For 11 crystals of four elements, the table reports mean nearest-neighbour distance and elastic constant C12 as obtained from calculations with MACE-MPA-0. These calculations were carried out in MACE. The mean atomic mass requires no calculation beyond the formula of each crystal.

```
crystal,mean nearest-neighbour distance (Å),C12 (GPa),mean atomic mass (u)
Ca2ZrTaO6 (P4/mmm),2.187,166,44.8
Ba3ZrSn2O9 (P-3m1),2.265,80,59.0
Be2CdHgS4 (P3m1),2.229,43,57.4
Al3Ga4As6P (I-4m2),2.459,33,60.0
AlGaIn5N7 (R3m),2.070,83,54.9
Ga3CuP2Se2 (P-4m2),2.397,32,61.6
Mg2Co3Pd3C2 (P-4m2),2.107,88,56.9
Mg2HfSnO6 (R3),2.056,114,44.2
YScAl2O6 (R3),1.949,150,28.4
Ba2ZrSnO6 (Fm-3m),2.278,81,58.1
Al3Ga3As4N2 (P3m1),2.207,58,51.5
```

Across the table, the elastic constant C12 is highest for Ca2ZrTaO6 and lowest for Ga3CuP2Se2. The two values are 166 GPa and 32 GPa. Where the mean atomic mass is higher, the elastic constant C12 is usually lower. One exception concerns Ba3ZrSn2O9 and Be2CdHgS4. Of the two, Ba3ZrSn2O9 has the higher mean atomic mass, at 59.0 u compared with 57.4 u. Its elastic constant C12 of 80 GPa is nevertheless higher than the 43 GPa found for Be2CdHgS4. Mg2Co3Pd3C2 likewise breaks the pattern relative to Al3Ga3As4N2. It has the higher mean atomic mass of the two, 56.9 u compared with 51.5 u. Its elastic constant C12 is nonetheless higher, 88 GPa compared with 58 GPa.